# Calculated band gap and density of crystals of space group R3m that contain oxygen

We calculated the band gap and density of 16 crystals of space group R3m that contain oxygen. The method was r2SCAN, and the program was VASP 6.6.1. The results are in the table. Unlike the other columns, the mean atomic mass was not computed. It was derived from the formula.

<table>
<tr><th>crystal</th><th>band gap (eV)</th><th>density (g/cm³)</th><th>mean atomic mass (u)</th></tr>
<tr><td>Tl3AsO3</td><td>1.5</td><td>8.31</td><td>105.2</td></tr>
<tr><td>HgGeSnO</td><td>0.0</td><td>7.06</td><td>102.0</td></tr>
<tr><td>BaPbO3</td><td>0.0</td><td>8.22</td><td>78.5</td></tr>
<tr><td>RuBiO3</td><td>0.0</td><td>9.05</td><td>71.6</td></tr>
<tr><td>NiBiO3</td><td>0.0</td><td>9.06</td><td>63.1</td></tr>
<tr><td>SrSnO2</td><td>2.2</td><td>5.30</td><td>59.6</td></tr>
<tr><td>LuGaO3</td><td>1.8</td><td>7.62</td><td>58.5</td></tr>
<tr><td>Cs2CdSeSO6</td><td>3.8</td><td>4.82</td><td>53.2</td></tr>
<tr><td>ZrHf2Ge2O10</td><td>2.5</td><td>8.28</td><td>50.2</td></tr>
<tr><td>Ba3AsPO8</td><td>5.2</td><td>5.40</td><td>49.7</td></tr>
<tr><td>KIO3</td><td>2.9</td><td>4.03</td><td>42.8</td></tr>
<tr><td>ScInO3</td><td>2.8</td><td>5.35</td><td>41.6</td></tr>
<tr><td>Al4Cd2S7O</td><td>1.4</td><td>3.75</td><td>40.9</td></tr>
<tr><td>Sc3ZnGaCdO8</td><td>3.2</td><td>4.97</td><td>36.5</td></tr>
<tr><td>KAsCO</td><td>3.3</td><td>2.15</td><td>35.5</td></tr>
<tr><td>Mg2Zn5O7</td><td>1.5</td><td>4.88</td><td>34.8</td></tr>
</table>

The density ranged from 2.15 g/cm³ for KAsCO to 9.06 g/cm³ for NiBiO3. We saw a tendency in the table. Where the mean atomic mass was higher, the density was mostly higher too.

Cs2CdSeSO6 went against this. Its mean atomic mass was higher than that of ScInO3 (53.2 u against 41.6 u). Yet its density was lower: 4.82 g/cm³ against 5.35 g/cm³. More room per atom made Cs2CdSeSO6 the less dense crystal. Its volume per atom was 18.31 Å³, against 12.91 Å³ for ScInO3. The heavier atoms of Cs2CdSeSO6 did not outweigh this. Density is mean atomic mass over volume per atom. HgGeSnO was another exception. Its mean atomic mass was higher than that of NiBiO3 (102.0 u against 63.1 u). Yet its density was lower than that of NiBiO3 (7.06 g/cm³ against 9.06 g/cm³). Why was HgGeSnO less dense than NiBiO3 despite its heavier atoms? Its atoms took up more room, 23.99 Å³ against 11.57 Å³. Density is mean atomic mass divided by volume per atom, so the volume settled it. The 3 crystals that contain cadmium had a mean density of 4.51 g/cm³. The others averaged 6.52 g/cm³.